# Films that contain aluminium: band gap, electron affinity and mean nearest-neighbour distance

Below are band gap, electron affinity and mean nearest-neighbour distance of 10 films that contain aluminium. All values come from PBE calculations in VASP 6.6.1.

```
crystal            crystal structure                     film  band gap (eV)  electron affinity (eV)  mean nearest-neighbour distance (Å)
AlGaBiSb(11-20)                  R3m                    9.0 Å           0.57                    3.84                                2.712
Al3SbAs2(100)                  I-4m2                    8.3 Å           0.81                    4.16                                2.502
Al2GaSb2As(11-20)               P3m1                    8.6 Å           0.84                    4.03                                2.572
AlGa2InAs4(11-20)                R3m                    8.3 Å           1.15                    3.90                                2.492
AlAuO2(11-20)               P6_3/mmc                    5.9 Å           1.16                    4.11                                1.864
Al3B2As3P2(11-20)                R3m                    3.7 Å           1.59                    3.94                                2.116
ScAlN2(010)                       Cm                    5.1 Å           1.95                    2.41                                1.895
AlGaAsN(11-20)                   R3m                    3.6 Å           2.03                    3.56                                1.983
Sc2Al5N7(0001)                     –  15 Å, Sc at the surface           2.22                    1.37                                1.915
TaAlO4(110)                     C2/m                    7.2 Å           4.00                    3.20                                1.802
```

The electron affinity is largest for Al3SbAs2(100), at 4.16 eV, and smallest for Sc2Al5N7(0001), at 1.37 eV. The electron affinity and the band gap largely run against each other: a larger electron affinity usually comes with a smaller band gap. AlAuO2(11-20) departs from this. Its electron affinity is larger than that of AlGaBiSb(11-20) (4.11 eV against 3.84 eV), yet its band gap is larger (1.16 eV against 0.57 eV). Separating the 3 crystals that contain nitrogen gives a mean electron affinity of 2.45 eV for them and 3.88 eV for the rest.